### Crystals that contain germanium compared by formation energy and mean nearest-neighbour distance

Here are 12 crystals that contain germanium, each with its formation energy and mean nearest-neighbour distance. None of these numbers is measured. They come from SevenNet-l3i5 calculations that I ran in SevenNet 0.13.0.

| crystal | structure | formation energy (eV/atom) | mean nearest-neighbour distance (Å) |
|---|---|---|---|
| Ge2SnS2O4 | P1 | -1.10 | 1.886 |
| Si3GeO8 | Pmm2 | -2.34 | 1.788 |
| ZrGeO4 | Pc | -2.44 | 1.888 |
| Zr2GePbO6 | P4/mmm | -2.16 | 2.247 |
| WSiGe | P4/mmm | -0.12 | 2.649 |
| LaNbSiGeO8 | I-4m2 | -2.49 | 1.799 |
| Ru2SiGe | P2_1 | -0.46 | 2.419 |
| Si2Ge3C3 | P3m1 | 0.36 | 1.986 |
| CdGeN2 | P3m1 | 0.29 | 1.947 |
| Si6GeSnO16 | Immm | -2.29 | 1.801 |
| MnFe2CoGe2 | P3m1 | -0.18 | 2.427 |
| Co2PdGe | Heusler | -0.06 | 2.550 |

Crystals with a higher formation energy mostly turn out to have a larger mean nearest-neighbour distance as well. Si2Ge3C3 and WSiGe break the pattern. With 0.36 eV/atom, Si2Ge3C3 has the higher formation energy (against -0.12 eV/atom for WSiGe), while its mean nearest-neighbour distance of 1.986 Å is smaller than the 2.649 Å of WSiGe.

Likewise, CdGeN2 has a higher formation energy than Ru2SiGe (0.29 eV/atom and -0.46 eV/atom), while the mean nearest-neighbour distance of CdGeN2, 1.947 Å, is smaller than the 2.419 Å of Ru2SiGe. Averaging the formation energy gives -2.14 eV/atom for the 6 crystals that contain oxygen and -0.03 eV/atom for all the others. Of all the crystals in the table, Si2Ge3C3 has the highest formation energy, 0.36 eV/atom. The lowest formation energy, -2.49 eV/atom, belongs to LaNbSiGeO8.